## Substitution energy, change in volume per atom and distance to the site's neighbours in a set of indium-doped crystals

Using the unnamed code with PBE, the substitution energy, change in volume per atom and distance to the site's neighbours of 9 indium-doped crystals were calculated, and they are listed in the following table.

```
crystal    crystal structure                      defect  substitution energy (eV)  change in volume (%)  mean distance to neighbours (Å)
ZrHfTi2O8               Pmm2  In-doped, cell of 24 atoms                      6.63                 4.112                           2.1733
Zn2SiSnO6                 R3  In-doped, cell of 40 atoms                      1.32                 3.332                           2.1322
SnO2                    Pbcn  In-doped, cell of 24 atoms                      2.19                 1.601                           2.1783
CdS                 wurtzite  In-doped, cell of 36 atoms                      0.80                 1.067                           2.5585
AlGaBAs3                P3m1  In-doped, cell of 54 atoms                      0.77                 0.973                           2.5656
HgS                 wurtzite  In-doped, cell of 36 atoms                     -0.77                 0.785                           2.5319
Mg6AlSn                P-6m2  In-doped, cell of 24 atoms                      0.05                 0.775                           3.1661
SiGe4Sn3                  Cm  In-doped, cell of 32 atoms                      0.31                -0.261                           2.6711
ZnHg2Te3                  C2  In-doped, cell of 24 atoms                      0.22                -0.667                           2.9437
```

The change in volume per atom and the distance to the site's neighbours tend to move in opposite directions: a larger change in volume per atom usually goes with a smaller distance to the site's neighbours. Compared with In-doped Zn2SiSnO6, In-doped ZrHfTi2O8 has a larger change in volume per atom (4.112 % against 3.332 %) but a larger distance to the site's neighbours (2.1733 Å against 2.1322 Å), which runs against the trend. In-doped HgS and In-doped Mg6AlSn have nearly the same change in volume per atom (0.785 % and 0.775 %) but clearly different distances to the site's neighbours (2.5319 Å and 3.1661 Å).

Each defect is neutral, and its energy is calculated for atoms exchanged with the pure elements.